Calculated band gaps of 12 crystals of space group P3m1 that contain selenium are given below. Method: LAK. Program: VASP. The crystal structures were relaxed beforehand with PBEsol. Mean atomic mass is fixed by the formula and is not a calculated quantity.

```
crystal      band gap (eV)  mean atomic mass (u)
ZrHfSiSe6             0.00                  85.7
ZrHfSnSe6             0.00                  95.8
ZrHfVSe6              0.00                  88.3
Hg2SeS                0.00                 128.1
Mg3Hg5SeS7            0.53                  86.2
ZnCdTeSe              0.60                  96.1
Cd5HgSe6              0.91                 103.0
MgZn5Te3Se3           1.50                  80.9
Cd2SeS                1.62                  84.0
ZnCdSe2               1.69                  83.9
Zn2SeS                2.61                  60.4
Mg3Zn5SeS7            2.77                  44.0
```

With only one element changing down its group, the band gap drops at each step (Zn2SeS 2.61 eV, Cd2SeS 1.62 eV, Hg2SeS 0.00 eV). In most cases, the higher the mean atomic mass, the smaller the band gap.

One exception: Cd5HgSe6, with mean atomic mass 103.0 u, has a band gap of 0.91 eV, while ZrHfSiSe6, with mean atomic mass 85.7 u, has 0.00 eV. So Cd5HgSe6 has the higher mean atomic mass but its band gap is larger. The mean band gap is 1.83 eV among the 5 crystals that contain zinc and 0.44 eV among the others.